### Films with (111) faces: band gap, ionisation energy and electron affinity

The table below gives the band gap, ionisation energy and electron affinity of 13 films with (111) faces, as calculated with HSE06 in VASP. These calculations start from structures that had been relaxed with PBEsol.

| crystal | crystal structure | film | band gap (eV) | ionisation energy (eV) | electron affinity (eV) |
|---|---|---|---|---|---|
| CeO2(111) | fluorite | 9.3 Å | 3.555 | 7.229 | 3.7 |
| Cs2TiCl6(111) | Fm-3m | 17.6 Å | 3.694 | 7.547 | 3.9 |
| CaF2(111) | fluorite | 15.6 Å | 8.591 | 9.669 | 1.1 |
| Ge4Br(111) | – | 13 Å, H-capped, Br at the surface | 0.906 | 5.832 | 4.9 |
| Cu2O(111) | Pn-3m | 7.3 Å | 2.004 | 5.734 | 3.7 |
| SrF2(111) | fluorite | 13.3 Å | 8.250 | 9.302 | 1.1 |
| Si(111) | diamond | 6.3 Å, H-capped | 2.092 | 5.340 | 3.2 |
| Ge3F(111) | – | 10 Å, H-capped, F at the surface | 0.931 | 7.585 | 6.7 |
| Cs2GeCl6(111) | Fm-3m | 5.9 Å | 3.871 | 7.546 | 3.7 |
| C(111) | diamond | 12.3 Å, H-capped | 3.324 | 4.168 | 0.8 |
| Ge3Cl(111) | – | 10 Å, H-capped, Cl at the surface | 0.995 | 6.316 | 5.3 |
| Sr3H2F4(111) | – | 10 Å, H at the surface | 5.393 | 6.441 | 1.0 |
| Sr3Cl2F4(111) | – | 10 Å, Cl at the surface | 6.918 | 9.612 | 2.7 |

The largest band gap in the table belongs to CaF2(111) (8.591 eV). The smallest is that of Ge4Br(111) (0.906 eV). A tendency is apparent: the band gap is mostly smaller in those crystals where the electron affinity is larger. The tendency does not hold for Sr3Cl2F4(111) and C(111). With an electron affinity of 2.7 eV, Sr3Cl2F4(111) lies above C(111) at 0.8 eV, yet the band gap of Sr3Cl2F4(111) is larger, with 6.918 eV against 3.324 eV. A mean band gap of 6.854 eV is found for the 3 crystals that contain strontium, and one of 2.996 eV for all other crystals in the table.